Surface energy, mean nearest-neighbour distance and ionisation energy for films with (10-10) faces that contain oxygen

This table collects calculated surface energy, mean nearest-neighbour distance and ionisation energy for 8 films with (10-10) faces that contain oxygen, obtained with PBEsol as implemented in VASP 6.6.1.

| crystal | crystal structure | film | surface energy (J/m²) | mean nearest-neighbour distance (Å) | ionisation energy (eV) |
|---|---|---|---|---|---|
| LiIO3(10-10) | P6_3 | 14.0 Å | 0.477 | 1.8589 | 6.486 |
| YAuO2(10-10) | P6_3/mmc | 6.1 Å | 0.711 | 2.0389 | 5.615 |
| AlGaCu2O4(10-10) | P-3m1 | 12.6 Å | 0.889 | 1.8653 | 5.034 |
| ZnO(10-10) | wurtzite | 11.2 Å | 1.000 | 1.9205 | 5.854 |
| GaInO3(10-10) | P6_3/mmc | 11.5 Å | 1.039 | 1.9715 | 6.022 |
| ScAl2InO6(10-10) | P-3m1 | 8.4 Å | 1.133 | 1.8954 | 5.898 |
| CuScO2(10-10) | R-3m | 5.5 Å | 1.372 | 1.8218 | 5.362 |
| MgZnO2(10-10) | R-3m | 5.2 Å | 1.779 | 1.9156 | 4.069 |

Between mean nearest-neighbour distance and surface energy, the table shows no evident trend. For mean nearest-neighbour distance, the extremes are YAuO2(10-10) with 2.0389 Å and CuScO2(10-10) with 1.8218 Å. With almost equal mean nearest-neighbour distance, 1.9205 Å for ZnO(10-10) and 1.9156 Å for MgZnO2(10-10), the two differ clearly in surface energy: 1.000 J/m² against 1.779 J/m².